This table holds 9 crystals of three elements. The volume per atom and elastic constant C13 shown for each were calculated with SevenNet-l3i5 in SevenNet.

| crystal | volume per atom (Å³) | C13 (GPa) |
|---|---|---|
| GeSnTe2 (P4/mmm) | 30.2 | 4 |
| In3CuAg (P3m1) | 21.8 | 49 |
| CoCu3Sn4 (P-3m1) | 18.6 | 72 |
| BaTiTe3 (P3m1) | 33.4 | 32 |
| Al4CoAg (R-3m) | 17.2 | 80 |
| SiGe2Sn (P-4m2) | 25.2 | 51 |
| KAgBr2 (P-3m1) | 30.7 | 17 |
| CoIrSi4 (R-3m) | 14.1 | 157 |
| CrCoTe2 (P-3m1) | 19.8 | 64 |

- Of all entries, BaTiTe3 has the largest volume per atom, at 33.4 Å³, and CoIrSi4 the smallest, at 14.1 Å³.
- A larger volume per atom tends to come with a lower elastic constant C13 here, although the pattern is not strict.
- Compare BaTiTe3 with GeSnTe2: with volume per atom values of 33.4 Å³ and 30.2 Å³, the volume per atom of BaTiTe3 is larger. Its elastic constant C13, however, is higher, at 32 GPa against 4 GPa.
- Among the 4 crystals that contain cobalt, the volume per atom averages 17.4 Å³. The remaining crystals average 28.3 Å³.